The table lists the minimum direct gap, mean nearest-neighbour distance and Poisson's ratio of 7 crystals that contain tellurium. All values come from calculations with HSE06 in VASP 6.6.1.

```
crystal             minimum direct gap (eV)  mean nearest-neighbour distance (Å)  Poisson's ratio
AlAgTe2 (I-42d)                        2.07                               2.6745           0.3248
AlAgTe2 (P-4m2)                        1.45                               2.6846           0.3306
MgCdTe2 (P-4m2)                        2.30                               2.8074           0.3370
AlCuTe2 (I-42d)                        2.20                               2.6139           0.2924
MgTe (wurtzite)                        3.31                               2.7953           0.3416
AlCd2AgTe4 (I-42m)                     1.76                               2.7075           0.3306
GaBiTeO6 (P312)                        3.81                               1.9782           0.3018
```

- The mean nearest-neighbour distance and the Poisson's ratio mostly rise together: a larger mean nearest-neighbour distance usually comes with a higher Poisson's ratio.
- MgCdTe2 runs against this trend. Its mean nearest-neighbour distance is larger than that of MgTe (2.8074 Å against 2.7953 Å), yet its Poisson's ratio is lower (0.3370 against 0.3416).
- At 0.3416, the Poisson's ratio of MgTe is the highest in the table. The lowest Poisson's ratio belongs to AlCuTe2, with 0.2924.